# Worked example on films that contain tin: mean nearest-neighbour distance, surface energy and ionisation energy

The values in the table were not taken from experiment but calculated with PBE in VASP 6.6.1: they gave the mean nearest-neighbour distance, surface energy and ionisation energy of 9 films that contain tin.

```
crystal	crystal structure	film	mean nearest-neighbour distance (Å)	surface energy (J/m²)	ionisation energy (eV)
Si3SnC4(11-20)	R3m	8.1 Å	1.8799	2.1	4.9
GeSnO4(001)	P2_1/c	9.9 Å	1.9031	1.2	7.5
HfSnO4(100)	C2/m	15.8 Å	2.0643	1.2	6.0
GeSnN2(010)	Ima2	7.8 Å	1.9237	0.9	4.6
TiSnPb2O6(010)	Amm2	12.0 Å	2.0338	0.5	5.3
Ba2SnO4(001)	I4/mmm	6.7 Å	2.3127	0.5	3.5
Ge4SnTe4S(11-20)	R3m	6.3 Å	2.6537	0.3	4.9
PbSnS2(10-10)	R-3m	4.8 Å	2.6385	0.2	4.9
Rb2SnF6(10-10)	P-3m1	10.7 Å	2.2106	0.2	7.4
```

The table showed a tendency for the mean nearest-neighbour distance to be smaller in crystals whose surface energy was higher. Comparing HfSnO4(100) with GeSnN2(010) gave a counterexample. The surface energy of HfSnO4(100), 1.2 J/m², was higher than that of GeSnN2(010), 0.9 J/m², whereas its mean nearest-neighbour distance, 2.0643 Å, was larger than the 1.9237 Å found for GeSnN2(010).